## Calculated values of mean nearest-neighbour distance, maximum zone-centre phonon frequency without LO shift and elastic constant C11, crystals of three elements

Values of mean nearest-neighbour distance, maximum zone-centre phonon frequency without LO shift and elastic constant C11 were calculated for 16 crystals of three elements using PET-MAD-S 1.6 in UPET and are tabulated here.

| crystal | mean nearest-neighbour distance (Å) | max. phonon at Γ, no LO shift (cm⁻¹) | C11 (GPa) |
|---|---|---|---|
| TaNb3C4 (Pm-3m) | 2.2428 | 481 | 539.4 |
| Ti2MoN3 (I4/mmm) | 2.1100 | 572 | 427.0 |
| NbV3Rh12 (Im-3m) | 2.6608 | 250 | 368.9 |
| Zr6CN3 (R3) | 2.2653 | 566 | 328.9 |
| TaNbGe2 (P-6m2) | 2.5483 | 321 | 164.2 |
| La4SbAs3 (Pm-3m) | 3.1308 | 164 | 141.3 |
| In5AsP4 (R3m) | 2.5625 | 334 | 107.6 |
| Pb3SeS2 (P-3m1) | 3.0089 | 224 | 86.3 |
| MgZnSe2 (P3m1) | 2.4872 | 294 | 83.2 |
| V2In4O7 (P-3m1) | 1.9718 | 870 | 67.1 |
| Ba3SeS2 (P-6m2) | 3.2228 | 242 | 66.7 |
| Mg3Te2Se (I-4m2) | 2.7001 | 305 | 62.4 |
| MgCd4Te5 (R3m) | 2.8229 | 271 | 53.5 |
| BaCuTe2 (P4/nmm) | 2.8253 | 188 | 52.8 |
| Ca4GaSb (R-3m) | 3.1147 | 182 | 50.6 |
| Rb5AgSe3 (P-62m) | 3.0739 | 158 | 24.0 |

- V2In4O7 shows the highest maximum zone-centre phonon frequency without LO shift in the table (870 cm⁻¹). The lowest maximum zone-centre phonon frequency without LO shift belongs to Rb5AgSe3 (158 cm⁻¹).
- The maximum zone-centre phonon frequency without LO shift mostly decreases as the mean nearest-neighbour distance increases, with some exceptions.
- One exception is Ba3SeS2 compared with Rb5AgSe3. Its mean nearest-neighbour distance of 3.2228 Å exceeds the 3.0739 Å of Rb5AgSe3, while its maximum zone-centre phonon frequency without LO shift of 242 cm⁻¹ is higher than the 158 cm⁻¹ of Rb5AgSe3.